### Calculated isotopically pure lattice thermal conductivity at 300 K and density for crystals of space group P-43m

This table holds isotopically pure lattice thermal conductivity at 300 K and density for 9 crystals of space group P-43m. The values come from r2SCAN calculations in VASP.

<table>
<tr><th>crystal</th><th>lattice thermal conductivity at 300 K, single isotopes (W/(m K))</th><th>density (g/cm³)</th></tr>
<tr><td>Cd4TeSe3</td><td>5</td><td>5.6</td></tr>
<tr><td>Ga3InSb4</td><td>19</td><td>5.5</td></tr>
<tr><td>In4BiP3</td><td>10</td><td>5.5</td></tr>
<tr><td>GaAl3N4</td><td>134</td><td>4.0</td></tr>
<tr><td>Mg3ZnO4</td><td>46</td><td>3.6</td></tr>
<tr><td>In4SbP3</td><td>20</td><td>5.0</td></tr>
<tr><td>Ga4BiP3</td><td>20</td><td>5.3</td></tr>
<tr><td>MgBe3Se4</td><td>34</td><td>3.9</td></tr>
<tr><td>In4AsP3</td><td>45</td><td>4.9</td></tr>
</table>

- GaAl3N4 has the highest isotopically pure lattice thermal conductivity at 300 K in the table (134 W/(m K)), and Cd4TeSe3 has the lowest (5 W/(m K)).
- The isotopically pure lattice thermal conductivity at 300 K tends to be lower where the density is higher.
- One exception: GaAl3N4 has a higher density than Mg3ZnO4 (4.0 g/cm³ against 3.6 g/cm³), while its isotopically pure lattice thermal conductivity at 300 K is higher (134 W/(m K) against 46 W/(m K)).
- The isotopically pure lattice thermal conductivity at 300 K decreases at every step of the series In4AsP3 45 W/(m K), In4SbP3 20 W/(m K), In4BiP3 10 W/(m K), where one element moves down a group.